### Results for crystals of space group R3m that contain oxygen: effective hole mass, band gap and effective electron mass

Below are effective hole mass, band gap and effective electron mass for 8 crystals of space group R3m that contain oxygen, as obtained from calculations with PBE in VASP 6.6.1. Mean atomic mass is given for reference and is fixed by the formula of each crystal.

| crystal | hole mass (mₑ) | band gap (eV) | mean atomic mass (u) | electron mass (mₑ) |
|---|---|---|---|---|
| Zn2Al2CdO6 | 1.25 | 0.7 | 35.7 | 0.272 |
| Zn2In2CdO6 | 1.15 | 0.4 | 51.7 | 0.111 |
| BaSrZr2O6 | 1.35 | 3.2 | 50.3 | 0.538 |
| RbLiTa2O6 | 1.61 | 2.7 | 55.0 | 0.695 |
| ScZnInO4 | 2.04 | 1.7 | 41.3 | 0.255 |
| SiGeSn2O8 | 2.91 | 2.2 | 38.8 | 0.365 |
| MgHfZn3O6 | 2.42 | 1.7 | 45.0 | 0.328 |
| Mg2Zn5CdO8 | 0.73 | 0.4 | 38.5 | 0.187 |

- Averaged over the 3 entries that contain cadmium, the band gap is 0.5 eV, compared with 2.3 eV for the rest.
- A larger effective electron mass mostly goes with a larger band gap in this table.
- Compared with ScZnInO4, Zn2Al2CdO6 has a larger effective electron mass (0.272 mₑ against 0.255 mₑ) but a smaller band gap (0.7 eV against 1.7 eV), contrary to the tendency.

Known tendency of PBE: band gaps below the measured ones.